For each of 7 crystals of three elements the table gives Young's modulus and band gap from PBE calculations run in Quantum ESPRESSO.

<table>
<tr><th>crystal</th><th>Young's modulus (GPa)</th><th>band gap (eV)</th></tr>
<tr><td>NbVIr6 (Fm-3m)</td><td>522</td><td>0.0</td></tr>
<tr><td>Hf2CN (P4/mmm)</td><td>466</td><td>0.0</td></tr>
<tr><td>BeAlNi2 (Heusler)</td><td>140</td><td>0.0</td></tr>
<tr><td>GaInS3 (R32)</td><td>66</td><td>0.2</td></tr>
<tr><td>CsHgCl3 (cubic perovskite)</td><td>27</td><td>0.0</td></tr>
<tr><td>K3NaTe2 (P-4m2)</td><td>16</td><td>2.1</td></tr>
<tr><td>K2ReBr6 (Fm-3m)</td><td>14</td><td>1.0</td></tr>
</table>

No crystal in the table exceeds NbVIr6 in Young's modulus (522 GPa), and none falls below K2ReBr6 (14 GPa). A larger band gap generally goes with a lower Young's modulus here, though not in every case. Not every pair fits. Although the band gap of GaInS3 is larger than that of CsHgCl3 (0.2 eV, 0.0 eV), its Young's modulus, 66 GPa, is higher than the 27 GPa of CsHgCl3.